Listed here are the formation energies of 9 crystals of three elements, as obtained from PBE calculations run in CP2K. Mind that the mean atomic mass is not calculated here. It is fixed by the chemical formula.

```
crystal           mean atomic mass (u)  formation energy (eV/atom)
AlB3N4 (P-43m)                   14.43                      -0.993
Ti3NbN4 (P4/mmm)                 36.57                      -1.610
Co3Ni5Si8 (Pm)                   43.43                      -0.475
TiWO5 (Pmm2)                     44.53                      -2.448
Li3AgSe2 (R-3m)                  47.77                      -0.735
ZrSnH2 (Pmm2)                    52.99                       0.022
AlMoGe (P3_212)                  65.19                      -0.232
Zn2CdNi (P4/mmm)                 75.47                      -0.065
PdPtGe (Pm)                     124.71                      -0.396
```

If one sorts the crystals by formation energy, the mean atomic mass mostly increases along with it: a higher formation energy tends to come with a higher mean atomic mass. Compare ZrSnH2 with PdPtGe. The formation energy of ZrSnH2 is higher (0.022 eV/atom against -0.396 eV/atom), while its mean atomic mass is lower (52.99 u against 124.71 u), contrary to the tendency. Another such case is AlB3N4 compared with TiWO5. The formation energy of AlB3N4, -0.993 eV/atom, is higher than the -2.448 eV/atom found for TiWO5, yet the mean atomic mass of AlB3N4 (14.43 u) is lower than that of TiWO5 (44.53 u). The highest formation energy in the table belongs to ZrSnH2, at 0.022 eV/atom. The lowest belongs to TiWO5, at -2.448 eV/atom.